Comparing crystals of two elements by density and volume per atom

For 11 crystals of two elements, the table gives the density and volume per atom as calculated with PBEsol. The calculations were run in VASP. No calculation is involved in the mean atomic mass, which is obtained from the formula.

| crystal | structure | density (g/cm³) | mean atomic mass (u) | volume per atom (Å³) |
|---|---|---|---|---|
| KI | rock salt | 3.19 | 83.0 | 43.16 |
| HgSe | zinc blende | 8.00 | 139.8 | 29.02 |
| SnS | Pnma | 5.34 | 75.4 | 23.42 |
| MoS2 | R3m | 4.97 | 53.4 | 17.82 |
| PtS2 | P6_3/mmc | 8.13 | 86.4 | 17.64 |
| Hf3Si2 | P4/mbm | 11.20 | 118.3 | 17.55 |
| TiAl2 | Fddd | 3.47 | 33.9 | 16.23 |
| MnAl3 | Fm-3m | 4.20 | 34.0 | 13.43 |
| Ni3Si | P4mm | 8.18 | 51.0 | 10.37 |
| MgC2 | CdI2 type | 3.20 | 16.1 | 8.35 |
| LiH | P3_221 | 0.84 | 4.0 | 7.85 |

The mean atomic mass mostly follows the volume per atom, so that a larger volume per atom tends to come with a higher mean atomic mass. One exception is SnS compared with Hf3Si2: its volume per atom is larger, 23.42 Å³ against 17.55 Å³, but its mean atomic mass of 75.4 u is lower than the 118.3 u of Hf3Si2. The comparison of TiAl2 with Ni3Si gives a further exception. Although TiAl2 reaches a larger volume per atom of 16.23 Å³, compared with 10.37 Å³ for Ni3Si, its mean atomic mass (33.9 u) is lower than that of Ni3Si (51.0 u). The crystals MoS2 and Hf3Si2 have nearly the same volume per atom, 17.82 Å³ and 17.55 Å³, but clearly different values of the mean atomic mass, 53.4 u and 118.3 u.